## Calculated maximum zone-centre phonon frequency without LO shift and volume per atom for crystals of the CsCl type

Below are the maximum zone-centre phonon frequency without LO shift and volume per atom of 15 crystals of the CsCl type. We calculated them with PET-OMat-S, using UPET 0.3.1. Bear in mind that the mean atomic mass is not a computed value. The formula fixes it.

```
crystal  max. phonon at Γ, no LO shift (cm⁻¹)  mean atomic mass (u)  volume per atom (Å³)
CdAu                                      109                154.69                  19.5
YAu                                        95                142.94                  23.4
TaMo                                      221                138.45                  16.8
HfMo                                      170                137.22                  18.3
ZnAu                                      129                131.18                  16.2
BaCd                                       80                124.87                  39.0
LiPt                                      424                101.01                  12.8
ZrZn                                      172                 78.30                  18.6
CaCd                                      139                 76.24                  28.6
YCu                                       141                 76.23                  20.9
FeMo                                      156                 75.90                  13.6
TiRh                                      188                 75.39                  15.0
NiGe                                      135                 65.66                  13.1
MnCo                                      264                 56.94                  11.6
TiCo                                      219                 53.40                  13.3
```

Of all the crystals here, BaCd has the largest volume per atom: 39.0 Å³. At the other end sits MnCo, with 11.6 Å³. Crystals with a larger volume per atom tend to have a lower maximum zone-centre phonon frequency without LO shift. The rule is not strict. TaMo and NiGe break the pattern. With 16.8 Å³ against 13.1 Å³, TaMo has the larger volume per atom. Its maximum zone-centre phonon frequency without LO shift of 221 cm⁻¹ is higher than the 135 cm⁻¹ of NiGe. The mean volume per atom is 29.0 Å³ for the 3 crystals that contain cadmium, and 16.1 Å³ for the rest.